The table below lists volume per atom, density of states near the Fermi level and density for 8 crystals of space group I4/mmm, calculated with PBEsol in VASP.

```
crystal  volume per atom (Å³)  DOS within 0.2 eV of the Fermi level (states/eV per atom)  density (g/cm³)
Ag5Hg4                   18.7                                                       0.28            13.27
ZrHf4N5                  11.4                                                       0.30            12.73
Zr4HfN5                  11.7                                                       0.32             8.70
Al6Ni                    14.9                                                       0.37             3.50
In2Cd                    24.6                                                       0.42             7.68
TiAl4                    16.0                                                       0.50             3.22
Al3Ni4                   11.9                                                       0.62             6.31
HfV2Co2                  14.1                                                       0.84             9.40
```

The volume per atom is largest for In2Cd, with 24.6 Å³, and smallest for ZrHf4N5, with 11.4 Å³. Sorting by density does not bring the volumes per atom into any recognisable order. Mean atomic mass in u divided by volume per atom in Å³, times 1.6605, gives the density in g/cm³.